# Table of minimum direct gap and formation energy for crystals of three elements

I calculated the minimum direct gap and formation energy of 12 crystals of three elements with LAK in VASP, and the table below lists the results. Mean atomic masses follow from the formulas and are given here only for comparison.

| crystal | structure | minimum direct gap (eV) | formation energy (eV/atom) | mean atomic mass (u) |
|---|---|---|---|---|
| HfSnO3 | R3m | 3.3 | -2.85 | 69.0 |
| Ba3SeO2 | P-3m1 | 2.3 | -2.53 | 87.2 |
| NaLiCl2 | R-3m | 6.7 | -2.14 | 25.2 |
| SnSiO4 | P-3m1 | 2.3 | -2.06 | 35.1 |
| BeTeO4 | I-4 | 3.8 | -1.58 | 33.4 |
| K2PbBr6 | P4/mnc | 0.9 | -1.37 | 85.0 |
| CsPbI3 | cubic perovskite | 2.0 | -1.33 | 144.2 |
| AlCuS2 | R3m | 0.3 | -0.91 | 38.7 |
| HfNiGe | half-Heusler | 1.7 | -0.69 | 103.3 |
| Sr3Si2Sb4 | C2/c | 0.9 | -0.64 | 89.6 |
| Si4Ge3Sn | Pmm2 | 0.6 | 0.08 | 56.1 |
| Si2GeC | P-4m2 | 0.4 | 0.33 | 35.2 |

On the whole, the minimum direct gap is smaller where the formation energy is higher. BeTeO4 does not fit this: its formation energy is higher than that of Ba3SeO2 (-1.58 eV/atom against -2.53 eV/atom), yet its minimum direct gap is larger (3.8 eV against 2.3 eV). Of all entries, NaLiCl2 comes out with the largest minimum direct gap (6.7 eV), while AlCuS2 has the smallest (0.3 eV). For the 3 entries that contain germanium, the mean minimum direct gap comes to 0.9 eV, compared with 2.5 eV for all others.